# Results for crystals of three elements: formation energy, shear modulus, elastic constant C12 and elastic constant C44

The 9 crystals of three elements in the following table were each treated with PET-OMat-S in UPET, and the table shows the calculated formation energy, shear modulus, elastic constant C12 and elastic constant C44.

```
crystal	structure	formation energy (eV/atom)	shear modulus (GPa)	C12 (GPa)	C44 (GPa)
Si4SnC5	I-4	-0.029	155	79.82	197.2
WSnS4	P-4m2	-0.475	30	26.25	32.1
CrMoC	I-4m2	0.008	129	101.61	116.6
ScAlBr6	R-3	-1.443	20	4.02	26.3
Hf4AlN3	P6_3/mmc	-1.469	117	110.93	127.1
Ta3SiC4	P-43m	0.083	55	172.42	69.6
TaNb2C3	P-3m1	-0.565	165	171.66	199.7
VMnC	I-4m2	-0.209	80	72.59	73.3
Al3Ni2Ru	P4/mmm	-0.672	90	133.34	106.0
```

The formation energy ranges from -1.469 eV/atom for Hf4AlN3 to 0.083 eV/atom for Ta3SiC4. The formation energy and the elastic constant C12 do not appear to be related in any clear way for these crystals. For the 3 crystals that contain aluminium, the mean formation energy comes to -1.195 eV/atom. For all other crystals it is -0.198 eV/atom.